Calculated refractive index, maximum zone-centre phonon frequency without LO shift and static permittivity for crystals of three elements

With PBEsol in VASP, the refractive index, maximum zone-centre phonon frequency without LO shift and static permittivity were calculated for 10 crystals of three elements. The results are listed in the table.

```
crystal	long-wavelength refractive index	max. phonon at Γ, no LO shift (cm⁻¹)	static relative permittivity
HfSiO4 (F-43m)	1.5	1070.9	4
MgCN2 (I-42d)	1.7	2128.2	6
Cs2BrCl (R-3m)	1.6	113.2	6
K2AgCl3 (P-3m1)	1.7	203.6	7
CsBrF (I4/mmm)	1.7	284.1	10
ZnGeN2 (Pna2_1)	2.5	761.1	11
MgZnO2 (P-6m2)	2.0	507.1	11
MgAl2Se4 (spinel)	2.6	367.8	12
CsLaSe2 (R-3m)	2.3	160.5	13
VInO4 (I4_1/amd)	2.2	908.1	21
```

Crystals with a higher refractive index mostly have a higher static permittivity as well. This is a tendency, not a strict rule. ZnGeN2 is an exception. Its refractive index is higher than that of VInO4 (2.5 against 2.2). Yet its static permittivity, 11, is lower than that of VInO4, 21. At the top of the range in static permittivity stands VInO4, with 21. At the bottom stands HfSiO4, with 4.